For 14 crystals that contain gallium, we calculated the formation energy and density of states near the Fermi level with PBE, running VASP. Here is what came out.

```
crystal       structure  formation energy (eV/atom)  DOS within 0.2 eV of the Fermi level (states/eV per atom)
Ga4InBi5            R3m                       0.017                                                      0.133
La2GaAgSb4        P-4m2                      −0.661                                                      0.423
TiGaNiCu           P4mm                      −0.268                                                      0.528
SrAl2GaSi         P-3m1                      −0.230                                                      0.305
Ga2FeSe4          I-42m                      −0.448                                                      0.280
GaPb          CsCl type                       0.069                                                      0.478
Ti2GaAs3          P-6m2                      −0.507                                                      0.381
AlGa3Sb3N          P3m1                       0.125                                                      0.207
Sr2Zr2GaIr4        C2/m                      −0.473                                                      0.589
GaIr2Bi           P-6m2                       0.007                                                      0.456
Ga2Cd3Pt3            Pm                      −0.277                                                      0.416
Ga2Fe3Co3Ni2       P4mm                      −0.146                                                      0.761
Ga2B2AsN3          Pmm2                      −0.208                                                      0.152
GaInFeO4            R3m                      −1.466                                                      0.446
```

The density of states near the Fermi level ranges from 0.133 states/eV per atom for Ga4InBi5 up to 0.761 states/eV per atom for Ga2Fe3Co3Ni2. As far as this table goes, the formation energy and the density of states near the Fermi level look unrelated.